We calculated change in volume per atom, distance to the site's neighbours and maximum gap near the Fermi level for 9 point defects in crystals that contain germanium. The method was PBEsol, and the program was GPAW.

| crystal | crystal structure | defect | change in volume (%) | mean distance to neighbours (Å) | max. gap near the Fermi level (eV) |
|---|---|---|---|---|---|
| CdGeP2 | I-42d | Te-doped, cell of 32 atoms | 2.79 | 2.734 | 0.629 |
| ZrPtGe | half-Heusler | Lu-doped, cell of 24 atoms | 0.96 | 2.718 | 1.184 |
| SiGe | zinc blende | 3.7% Bi | 1.24 | 2.673 | 0.284 |
| Si3Ge5 | Cm | Al-doped, cell of 32 atoms | 0.67 | 2.460 | 0.399 |
| Ge3N4 | Fd-3m | Sc-doped, cell of 28 atoms | 2.05 | 2.119 | 1.576 |
| GeC | P3m1 | 5% Sb | 1.52 | 2.090 | 1.664 |
| Si2GeN4 | Imma | C-doped, cell of 28 atoms | 1.09 | 1.942 | 1.245 |
| SiGeO4 | Cmmm | 6.25% N, +1% biaxial strain in the (001) plane | 0.52 | 1.873 | 1.758 |
| Si3Ge3N8 | Pm | C-doped, cell of 28 atoms | 1.11 | 1.859 | 2.335 |

Of all entries, Te-doped CdGeP2 has the largest distance to the site's neighbours (2.734 Å). C-doped Si3Ge3N8 has the smallest (1.859 Å). Where the maximum gap near the Fermi level is larger, the distance to the site's neighbours is usually smaller.

The tendency does not hold for Te-doped CdGeP2 and SiGe with 3.7% Bi. Te-doped CdGeP2 has a larger maximum gap near the Fermi level (0.629 eV vs. 0.284 eV). Its distance to the site's neighbours is nonetheless larger (2.734 Å vs. 2.673 Å). Averaged over the 3 crystals that contain nitrogen, the distance to the site's neighbours is 1.973 Å. The remaining crystals give 2.425 Å.